# Shear modulus, Debye temperature, longitudinal speed of sound and density for crystals that contain nickel

For 13 crystals that contain nickel, the shear modulus, Debye temperature, longitudinal speed of sound and density were calculated in MACE 0.3.16 at the MACE-MPA-0 level and are listed in the table.

```
crystal      structure  shear modulus (GPa)  elastic Debye temperature (K)  longitudinal speed of sound (km/s)  density (g/cm³)
Ti5NiSi2B         Amm2                88.62                            588                                7.43              4.9
CoNiMoSi6         I4mm                60.52                            480                                6.90              5.1
BeNi         CsCl type                88.62                            600                                6.76              6.3
CoNi2PdSi8          Cm                39.27                            390                                6.49              5.0
HfTi3Ni4Si4      P-43m                74.26                            466                                6.30              6.2
MnFe3Ni8          C2/m                97.77                            502                                6.15              8.5
FeNi2Re           Pmmm               106.10                            425                                5.44             12.3
Ni3Ir             Pmm2               100.45                            409                                5.42             12.8
Mn2ZnNi4Ge        C2/m                57.02                            382                                5.37              8.3
Fe4Ni4Ir        I4/mmm                75.64                            400                                5.29             10.1
CoNi2Pt           C2/m                99.04                            405                                5.28             12.5
Ni3PdGe4            Cc                46.40                            326                                4.72              8.2
NiPd3Ge4            Cc                40.01                            285                                4.39              8.8
```

At the two ends of the density range are Ni3Ir, with 12.8 g/cm³, and Ti5NiSi2B, with 4.9 g/cm³. The longitudinal speed of sound and the density tend to move in opposite directions: where the longitudinal speed of sound is higher, the density is usually lower. Compare FeNi2Re and Ni3PdGe4: the longitudinal speed of sound of FeNi2Re is higher (5.44 km/s against 4.72 km/s), while its density of 12.3 g/cm³ is higher than the 8.2 g/cm³ of Ni3PdGe4. Crystals that contain silicon (4 of them) average 5.3 g/cm³ in density, compared with 9.8 g/cm³ for the remaining entries.